**Young's modulus and transverse speed of sound for a set of crystals that contain oxygen**

The values of Young's modulus and transverse speed of sound in this table are calculated, not measured. They come from SevenNet-l3i5 runs in SevenNet for 9 crystals that contain oxygen. Mean atomic masses are taken from the formulas.

| crystal | structure | Young's modulus (GPa) | transverse speed of sound (km/s) | mean atomic mass (u) |
|---|---|---|---|---|
| Zr3O2 | R-3c | 176.00 | 3.0 | 61 |
| SiGeSnPbO8 | Imm2 | 228.53 | 3.6 | 46 |
| La3Al2GaO9 | P-3m1 | 269.07 | 4.0 | 46 |
| NaSbO2 | R-3m | 89.42 | 2.6 | 44 |
| SrEuTi2O6 | Fm-3m | 244.95 | 4.1 | 43 |
| MnZnSO | P3m1 | 50.77 | 2.1 | 42 |
| HfSi2SnO8 | P-1 | 299.92 | 4.3 | 40 |
| LaAl2Cu3O6 | C2/m | 143.93 | 3.2 | 40 |
| Y2AlGaO6 | P-6m2 | 188.00 | 3.8 | 37 |

- Sorting by Young's modulus roughly sorts by transverse speed of sound in the same direction. The match is not exact.
- Zr3O2 has a higher Young's modulus than LaAl2Cu3O6, at 176.00 GPa against 143.93 GPa. Yet its transverse speed of sound is lower, at 3.0 km/s against 3.2 km/s.
- HfSi2SnO8 has the highest Young's modulus in the table, at 299.92 GPa. MnZnSO has the lowest, at 50.77 GPa.